## Calculated band gap, density and mean nearest-neighbour distance of crystals that contain calcium

Using SIESTA at the AM05 level, I obtained the band gap, density and mean nearest-neighbour distance for 16 crystals that contain calcium, as tabulated below.

| crystal | structure | band gap (eV) | density (g/cm³) | mean nearest-neighbour distance (Å) |
|---|---|---|---|---|
| Ca3MgF8 | Cmmm | 6.65 | 3.21 | 2.260 |
| CaSO4 | I4_1/a | 5.88 | 3.29 | 1.660 |
| NaCaLaCl6 | P312 | 4.45 | 2.71 | 2.762 |
| KCaIBr2 | Pmma | 3.64 | 3.16 | 2.978 |
| CaSiO3 | cubic perovskite | 3.60 | 4.19 | 1.941 |
| Ca2TiSnO6 | Fm-3m | 3.20 | 4.60 | 2.109 |
| Ca3BiCl3 | Pm-3m | 1.82 | 3.41 | 2.981 |
| Ca3PCl3 | Pm-3m | 1.77 | 2.38 | 2.822 |
| CaZnO2 | P4/mmm | 1.01 | 4.84 | 2.269 |
| BaCaSn2O6 | P4/mmm | 0.67 | 6.14 | 2.217 |
| Cs4RbCa2As3 | I4/mmm | 0.36 | 3.99 | 3.449 |
| Cs5Ca2As3 | I4/mmm | 0.29 | 4.17 | 3.455 |
| CaCoNiP2 | I-4m2 | 0.00 | 5.33 | 2.383 |
| CaGe2 | R-3m | 0.00 | 4.32 | 2.727 |
| CaCuSb | P6_3/mmc | 0.00 | 5.47 | 2.794 |
| CaNbO3 | R-3c | 0.00 | 4.88 | 2.092 |

Across the table, the band gap and the density broadly move in opposite directions. An exception: BaCaSn2O6 has a larger band gap than CaGe2 (0.67 eV against 0.00 eV), yet its density of 6.14 g/cm³ is higher than the 4.32 g/cm³ of CaGe2. The tendency fails as well for CaSO4 against Ca3PCl3: the band gap is larger for CaSO4 (5.88 eV vs. 1.77 eV), but the density of CaSO4 is higher (3.29 g/cm³ vs. 2.38 g/cm³).

Band gaps calculated with AM05 are usually smaller than measured ones.